### Table of net spin moment per atom and band gap for crystals of space group R3

This table contains 10 crystals of space group R3 with their net spin moment per atom and band gap, calculated with PBE in Quantum ESPRESSO 7.5. Structure relaxation was carried out with PBEsol prior to the calculations reported here. The column for mean atomic mass is computed from the formula alone.

```
crystal    net moment per atom (μB)  mean atomic mass (u)  band gap (eV)
ScAlFe2O6                      0.00                    28           0.86
AlFe2SbO6                      0.00                    36           0.18
LaAlFe2O6                      0.00                    37           0.69
Ni3TeO6                        0.20                    40           0.45
TiAl2BiO6                      0.10                    41           0.00
AlFe2BiO6                      0.00                    44           0.59
MnCoSn2O6                      0.78                    45           0.00
MnFe2BiO6                      0.94                    47           0.00
CoSnBi2O6                      0.11                    69           0.00
LaFeBi2O6                      0.50                    71           1.17
```

The 5 crystals that contain aluminium have a mean net spin moment per atom of 0.02 μB. For the others, the mean is 0.51 μB. Mean atomic mass and net spin moment per atom tend to rise together across the table.

AlFe2BiO6 departs from the tendency relative to Ni3TeO6: mean atomic mass 44 u against 40 u, net spin moment per atom 0.00 μB against 0.20 μB. Its net spin moment per atom is thus smaller although its mean atomic mass is higher. A further exception is CoSnBi2O6, which has the higher mean atomic mass (69 u against 45 u for MnCoSn2O6), yet its net spin moment per atom is smaller than that of MnCoSn2O6 (0.11 μB against 0.78 μB).

Band gaps calculated with PBE are usually smaller than measured ones. Calculations like these do not establish that every listed crystal can be made. Some are known only on paper.